**Results for crystals of four elements: mean nearest-neighbour distance and density**

This table collects 16 crystals of four elements. Their mean nearest-neighbour distance and density were calculated with the unnamed code at the LDA level. Mean atomic masses are taken from the formulas and are not part of the calculated output.

```
crystal      structure  mean atomic mass (u)  mean nearest-neighbour distance (Å)  density (g/cm³)
BaSr2Co3O6          C2                  48.8                                1.997             5.72
BaHfTi2O7         Imma                  47.6                                1.992             6.70
Ni4AgAuSn4          Pm                 101.4                                2.545            10.44
ZnCd2Te2S         Imm2                  96.2                                2.565             5.79
TiTa2VO8            Cm                  49.1                                1.882             6.61
Mn2CrGaN        P4/mmm                  49.1                                2.005             7.99
SrCuSO              Pm                  49.8                                2.104             4.95
ZrSiGe2O8         Immm                  32.7                                1.850             5.65
Zr3Hf3C2N2          Pm                  86.1                                2.231            10.17
Co4PtRuSi6       I-42m                  58.4                                2.293             7.55
CaTaNb2O6         Amm2                  50.3                                2.006             6.93
MgSnTeS            R3m                  75.7                                2.794             5.23
V4FeCuO12          P-1                  28.6                                1.720             3.99
Sb4Te4SeS           Pm                 110.8                                2.822             6.37
BaCaTi2O6       P4/mmm                  36.9                                2.076             5.29
GaCuTeSe    I2_12_12_1                  85.0                                2.424             6.06
```

On the whole, mean nearest-neighbour distance and mean atomic mass rise together here: a larger mean nearest-neighbour distance usually comes with a higher mean atomic mass. One exception is BaCaTi2O6. Its mean nearest-neighbour distance is larger than that of TiTa2VO8 (2.076 Å against 1.882 Å), yet its mean atomic mass is lower (36.9 u against 49.1 u). At the upper end of the mean nearest-neighbour distance range is Sb4Te4SeS, with 2.822 Å. At the lower end is V4FeCuO12, with 1.720 Å. For MgSnTeS and Sb4Te4SeS the mean nearest-neighbour distance is almost the same (2.794 Å versus 2.822 Å), yet the mean atomic mass of MgSnTeS is 75.7 u and that of Sb4Te4SeS is 110.8 u. Whether every crystal here can be made is beyond what these calculations show. Some exist only as computed structures.